# The defect formation energy and maximum shift of a host atom of point defects in crystals that contain yttrium

Here are 12 point defects in crystals that contain yttrium with their defect formation energy and maximum shift of a host atom. Every value comes from an LDA calculation run in VASP 6.6.1.

```
crystal    crystal structure                                                    defect  defect formation energy (eV)  max. shift of a host atom (Å)
YAl2In2N5                R3m                N vacancy (next to 6 In), cell of 39 atoms                           2.0                           0.03
YScInN3                 P3m1                       Sc-on-In antisite, cell of 24 atoms                          -4.3                           0.06
YCu4Pt                 F-43m                               Y vacancy, cell of 23 atoms                           4.4                           0.07
YSc4InN6                Cmmm         In-on-Sc antisite (site 2 of 2), cell of 24 atoms                           4.6                           0.08
YSc2N3                P4/mmm          Y-on-Sc antisite (site 3 of 3), cell of 48 atoms                           0.7                           0.09
LaYO3                   P3m1                 O vacancy (4-fold site), cell of 29 atoms                           7.2                           0.10
YSc5N6                  C2/m        N vacancy (next to 5 Sc and 1 Y), cell of 35 atoms                           3.7                           0.10
YPtBi           half-Heusler                       Pt-on-Bi antisite, cell of 24 atoms                           2.0                           0.12
YScN2                   Pmmn        N vacancy (next to 4 Sc and 2 Y), cell of 31 atoms                           3.8                           0.12
Li2Y             cubic Laves                          O interstitial, cell of 25 atoms                          -6.3                           0.20
YScTa2O8                  P2  O vacancy (next to 1 Sc, 1 Ta and 1 Y), cell of 23 atoms                           7.2                           0.34
YPt2             cubic Laves                          N interstitial, cell of 25 atoms                           0.7                           0.42
```

There is no clear trend linking maximum shift of a host atom and defect formation energy among these crystals.